In the following table, 6 films that contain oxygen are compared by their surface energy, band gap, electron affinity and maximum atomic spin moment, as calculated with PBEsol in VASP 6.6.1.

| crystal | crystal structure | film | surface energy (J/m²) | band gap (eV) | electron affinity (eV) | max. spin moment of an atom (μB) |
|---|---|---|---|---|---|---|
| CoAs2O6(11-20) | P-31m | 4.8 Å | 1.1 | 0.3 | 6.01 | 2.51 |
| CaMnO3(100) | Pnma | 7.9 Å | 1.2 | 0.2 | 5.25 | 2.68 |
| MgVO3(110) | Cmcm | 14.0 Å | 1.2 | 0.4 | 3.46 | 0.99 |
| Cs2NiO2(110) | I4/mmm | 9.2 Å | 0.2 | 0.9 | 2.77 | 1.19 |
| Gd2SeO2(11-20) | P-3m1 | 3.9 Å | 1.0 | 2.0 | 2.77 | 6.77 |
| Gd2O3(11-20) | P-3m1 | 5.6 Å | 1.5 | 1.7 | 1.82 | 6.77 |

Of the crystals listed, Gd2SeO2(11-20) has the largest band gap, at 2.0 eV, and CaMnO3(100) has the smallest, at 0.2 eV. A larger electron affinity tends to go with a smaller band gap, although the relation is not strict. Compared with CaMnO3(100), CoAs2O6(11-20) has a larger electron affinity (6.01 eV versus 5.25 eV) but a larger band gap (0.3 eV versus 0.2 eV), contrary to the general pattern.